## Table of mean nearest-neighbour distance and density for crystals of space group P2_1/m

SevenNet 0.13.0 was used with SevenNet-0 to calculate the mean nearest-neighbour distance and density of the 13 crystals of space group P2_1/m tabulated below. Mean atomic masses are included for reference and are derived from the formulae, not from the calculations.

| crystal | mean atomic mass (u) | mean nearest-neighbour distance (Å) | density (g/cm³) |
|---|---|---|---|
| TaV | 115.95 | 2.623 | 11.97 |
| NiPtGe2 | 99.76 | 2.416 | 10.92 |
| HfTiSe4 | 90.37 | 2.643 | 6.78 |
| ZrTa2C3 | 81.53 | 2.245 | 11.47 |
| Ta3VC4 | 80.23 | 2.178 | 12.41 |
| PbTeO3 | 76.56 | 2.033 | 7.03 |
| ZrHfCN | 73.93 | 2.295 | 9.86 |
| CoNi2PtSi4 | 60.47 | 2.326 | 7.82 |
| TiMoSi2 | 50.00 | 2.518 | 5.78 |
| K2SiSnCO7 | 29.08 | 1.717 | 2.98 |
| Sc3AlN4 | 27.23 | 2.160 | 4.21 |
| Na2SiSnCO7 | 26.40 | 1.666 | 3.17 |
| Li2SiSnCO7 | 23.72 | 1.617 | 3.20 |

In most cases, the entries with a higher mean atomic mass are also those with a larger mean nearest-neighbour distance. ZrTa2C3 and TiMoSi2 go against this tendency. The mean atomic mass of ZrTa2C3 is higher (81.53 u compared with 50.00 u), but its mean nearest-neighbour distance, at 2.245 Å, is smaller than the 2.518 Å of TiMoSi2. A further case is Ta3VC4, whose mean atomic mass (80.23 u) is higher than that of CoNi2PtSi4 (60.47 u) but whose mean nearest-neighbour distance (2.178 Å) is smaller than that of CoNi2PtSi4 (2.326 Å). The entries Li2SiSnCO7 1.617 Å, Na2SiSnCO7 1.666 Å, K2SiSnCO7 1.717 Å differ in a single element, taken from successive rows of one group. Going down the group, the mean nearest-neighbour distance increases each time. At 2.643 Å, the mean nearest-neighbour distance of HfTiSe4 is the largest in the table, whereas that of Li2SiSnCO7, at 1.617 Å, is the smallest.

The calculations say nothing about whether all of these crystals can be made. Some have only ever been proposed in theory.